## Crystals of the Cu3Au type, calculated density of states near the Fermi level and lattice parameter a

This table holds calculated values of the density of states near the Fermi level and lattice parameter a for 10 crystals of the Cu3Au type. All calculations used TPSS and were run in VASP 6.6.1.

| crystal | DOS within 0.2 eV of the Fermi level (states/eV per atom) | a (Å) |
|---|---|---|
| NbMo3 | 1.6 | 4.0444 |
| FePd3 | 0.8 | 3.8552 |
| Cu3Ag | 0.3 | 3.7223 |
| MnNi3 | 0.9 | 3.5274 |
| ZnPt3 | 0.9 | 3.8962 |
| LaBi3 | 0.6 | 4.9918 |
| TiAl3 | 0.6 | 3.9555 |
| TiAg3 | 1.4 | 4.1163 |
| MnZn3 | 0.6 | 3.7496 |
| ZnHg3 | 0.3 | 4.4170 |

In this table, the density of states near the Fermi level and the lattice parameter a show no clear relation.